Table of crystals of space group Pmm2 with density and mean nearest-neighbour distance

The table holds 13 crystals of space group Pmm2. It lists their density and mean nearest-neighbour distance. UPET was used to compute these with PET-MAD-S 1.6. Mean atomic mass is taken from the formula. It is not part of the computed results.

```
crystal     mean atomic mass (u)  density (g/cm³)  mean nearest-neighbour distance (Å)
HfTi3Si4                      54              5.8                                2.599
Ga2InSbAsP                    80              5.2                                2.481
LuHfNbAl                     118              9.5                                2.994
Ba2NbBiO6                     67              6.4                                2.128
KYPt2Sb2                     127              8.7                                2.800
VMo3P4                        58              6.8                                2.422
TaVN2                         65             11.0                                2.145
Ti2V2CN3                      31              5.7                                2.064
Nb3Al2W3                     111             11.3                                2.601
Si5Ge2C5                      29              3.9                                1.921
SrCdAsBr                      89              4.7                                2.850
Si5Ge2Sn5                     73              4.6                                2.535
ScInN2                        47              6.5                                2.260
```

The mean atomic mass mostly grows with the mean nearest-neighbour distance. A few crystals may break this pattern. An exception: HfTi3Si4 has a mean nearest-neighbour distance of 2.599 Å, above the 2.128 Å of Ba2NbBiO6. Its mean atomic mass, 54 u, is lower than the 67 u of Ba2NbBiO6. A similar mean nearest-neighbour distance does not mean a similar mean atomic mass. HfTi3Si4 and Nb3Al2W3 show this. Their mean nearest-neighbour distances are 2.599 Å and 2.601 Å, their mean atomic masses 54 u and 111 u.